All values in this table were calculated with PBE, using VASP 6.6.1. It covers the minimum direct gap, electron affinity and surface energy relative to the bulk and H2 of 10 films with (11-20) faces that contain tin.

```
crystal          crystal structure             film  minimum direct gap (eV)  electron affinity (eV)  surface energy against bulk and H2 (J/m²)
Si2GeSn(11-20)                P3m1  4.1 Å, H-capped                      3.0                   2.756                                        0.2
Ge3Sn(11-20)                  P3m1  4.2 Å, H-capped                      2.7                   2.946                                        0.3
Si2Sn(11-20)                  P3m1  4.1 Å, H-capped                      2.0                   3.055                                        0.2
Si2Ge3Sn(11-20)               P3m1  4.1 Å, H-capped                      2.0                   3.141                                        0.2
SiGeSn2(11-20)                 R3m  4.3 Å, H-capped                      1.9                   3.335                                        0.3
Si3Ge2Sn(11-20)               P3m1  6.1 Å, H-capped                      1.5                   3.307                                        0.1
Si4GeSn(11-20)                P3m1  6.1 Å, H-capped                      1.5                   3.367                                        0.1
SiGe2Sn(11-20)                 R3m  6.3 Å, H-capped                      1.4                   3.546                                        0.2
SiGe3Sn2(11-20)               P3m1  6.4 Å, H-capped                      1.4                   3.656                                        0.3
Ge2Sn(11-20)                 P-3m1  8.6 Å, H-capped                      0.7                   3.877                                        0.3
```

Of all entries, Si2GeSn(11-20) had the largest minimum direct gap (3.0 eV) and Ge2Sn(11-20) the smallest (0.7 eV). As a rule, where the minimum direct gap was larger, the electron affinity was smaller. SiGeSn2(11-20) and Si3Ge2Sn(11-20) went against this trend. SiGeSn2(11-20) had the larger minimum direct gap of the two (1.9 eV against 1.5 eV), yet its electron affinity was larger: 3.335 eV against 3.307 eV.